The 10 crystals that contain boron in the following table were each treated with PET-MAD-S 1.6 in UPET 0.3.1, and the table shows the calculated Debye temperature and density. Whether all of these crystals can be made is not something this type of calculation can answer, and some exist only on paper.

```
crystal	elastic Debye temperature (K)	density (g/cm³)
ZrHfB2 (Pmc2_1)	531	9.138
Ti4BN3 (Pm-3m)	897	5.094
B3SbAsP (P3m1)	631	4.998
LaB6 (Pm-3m)	667	4.659
Al2GaBAs4 (P-42m)	419	4.434
B3AsPN (P3m1)	764	4.032
Al3GaB2N6 (P31m)	982	3.986
ScBN2 (P4/mmm)	948	3.713
B2PN (P-4m2)	1222	3.144
AlB6P7 (R3m)	900	2.886
```

If the crystals are compared in pairs, the one with the higher density usually has the lower Debye temperature. The trend does not hold everywhere. Compare Ti4BN3 and Al2GaBAs4, with a density of 5.094 g/cm³ and 4.434 g/cm³ respectively. Although Ti4BN3 has the higher density, its Debye temperature of 897 K is higher than the 419 K found for Al2GaBAs4.

A further exception is Al3GaB2N6 compared with AlB6P7: Al3GaB2N6 has the higher density (3.986 g/cm³ against 2.886 g/cm³), yet its Debye temperature is higher (982 K against 900 K). Of the crystals in the table, ZrHfB2 has the highest density (9.138 g/cm³) and AlB6P7 the lowest density (2.886 g/cm³).